### Crystals with the Heusler structure: Debye temperature, minimum optical phonon frequency, lattice parameter a and Poisson's ratio

Here we give the Debye temperature, minimum optical phonon frequency, lattice parameter a and Poisson's ratio of 8 crystals with the Heusler structure. The values come from PBEsol calculations in CP2K.

```
crystal  elastic Debye temperature (K)  min. optical phonon at Γ (cm⁻¹)  a (Å)  Poisson's ratio
Li2TiAl                          579.4                            236.0   6.16             0.19
KLi2Sb                           258.9                            119.7   7.19             0.24
LiCo2Sn                          402.8                            184.9   5.92             0.30
V2FeW                            468.4                            236.3   5.90             0.30
V2FeMo                           536.6                            229.7   5.88             0.30
LiCrRu2                          449.5                            128.7   5.77             0.34
TiGaNi2                          395.3                            123.5   5.81             0.36
ZrCu2Ag                          292.3                            138.0   6.25             0.37
```

Li2TiAl has the highest Debye temperature in the table, 579.4 K. KLi2Sb has the lowest, 258.9 K. The table shows a trend. When the minimum optical phonon frequency is higher, the Debye temperature is mostly higher too. Compare LiCo2Sn and LiCrRu2: minimum optical phonon frequency 184.9 cm⁻¹ and 128.7 cm⁻¹, Debye temperature 402.8 K and 449.5 K. Here the crystal with the higher minimum optical phonon frequency has the lower Debye temperature, against the trend.